**Table of mean nearest-neighbour distance and formation energy: crystals that contain titanium**

The mean nearest-neighbour distance and formation energy below were calculated for 10 crystals that contain titanium with r2SCAN, using VASP.

```
crystal     structure  mean nearest-neighbour distance (Å)  formation energy (eV/atom)
EuTiO3         I4/mcm                                2.080                      -3.507
Ti2Cu3         I4/mmm                                2.589                      -0.094
Hf2TiMoSi4       Pmmm                                2.594                      -0.337
Ti4AlSiC2       P-6m2                                2.277                      -0.857
CaZrTiPbO6        I-4                                2.095                      -3.079
Ti5SiC6          P31m                                2.004                      -0.580
TiTaCu2         P-6m2                                2.746                       0.237
TiCrCN             Cm                                2.096                      -0.968
Hf2Ti2VN5        C2/m                                2.085                      -1.827
HfTi4N5          R-3m                                2.143                      -1.962
```

The formation energy is highest for TiTaCu2, at 0.237 eV/atom, and lowest for EuTiO3, at -3.507 eV/atom. Crystals with a higher formation energy mostly have a larger mean nearest-neighbour distance as well. Ti5SiC6 and HfTi4N5 break the pattern. The formation energy of Ti5SiC6 is higher (-0.580 eV/atom against -1.962 eV/atom), but its mean nearest-neighbour distance is smaller (2.004 Å against 2.143 Å).